## Fermi velocity, lattice parameter a and formation energy of crystals with the Heusler structure

The following table contains Fermi velocity, lattice parameter a and formation energy for 10 crystals with the Heusler structure. The values were calculated with GPAW 26.7.0 at the PBEsol level.

```
crystal  mean Fermi velocity (×10⁵ m/s)  a (Å)  formation energy (eV/atom)
MnBe2Co                            4.58   5.27                      -0.230
LiGaPd2                            6.32   5.98                      -0.700
LiPt2Ge                            5.86   6.02                      -0.539
Ni2PtSn                            5.74   6.03                      -0.252
LiTaRu2                            3.96   6.05                      -0.119
NiCu2Pb                            6.66   6.11                       0.262
TiAlMo2                            3.00   6.23                       0.015
LiSc2Co                            3.77   6.36                      -0.153
NiAu2Sn                            6.14   6.42                       0.032
Lu2MgTa                            1.89   7.09                       0.352
```

The lattice parameter a is mostly larger where the formation energy is higher. This tendency is not followed by MnBe2Co and LiPt2Ge. Although MnBe2Co has the higher formation energy (-0.230 eV/atom against -0.539 eV/atom), its lattice parameter a is smaller (5.27 Å against 6.02 Å). A mean formation energy of -0.378 eV/atom is found for the 4 crystals that contain lithium, compared with 0.030 eV/atom for the remainder. Among the crystals listed, Lu2MgTa has the highest formation energy, at 0.352 eV/atom, and LiGaPd2 the lowest, at -0.700 eV/atom.